The effective electron mass and band gap of crystals that contain sulfur from calculation

The table lists the effective electron mass and band gap of 9 crystals that contain sulfur, calculated with r2SCAN in VASP 6.6.1. The mean atomic mass was not a result of the calculations but followed from the chemical formula.

```
crystal	mean atomic mass (u)	electron mass (mₑ)	band gap (eV)
TiSn3Se4S4 (Cm)	71	0.491	0.4
MgAlIn3CdS8 (R3m)	55	0.452	2.2
HfSnSO3 (Cm)	63	0.430	1.9
Zn2CdSn3Se3S3 (P31m)	78	0.426	0.8
CaS (rock salt)	36	0.423	2.8
Mg5HgS6 (P3m1)	43	0.296	1.8
MgPb3S4 (R-3m)	97	0.289	0.6
Cu2S (Pn-3m)	53	0.233	1.7
Cd5HgSe2S4 (P3m1)	87	0.106	0.8
```

Across the table, the mean atomic mass mostly decreased where the band gap increased. The tendency did not hold for MgAlIn3CdS8 compared with Mg5HgS6: with a larger band gap (2.2 eV against 1.8 eV), MgAlIn3CdS8 had a higher mean atomic mass, 55 u against 43 u. Averaged over the 3 crystals that contain selenium, the band gap was 0.7 eV. The remaining crystals averaged 1.8 eV. These results did not indicate whether all listed crystals are accessible in practice, and some of them have been described only on paper.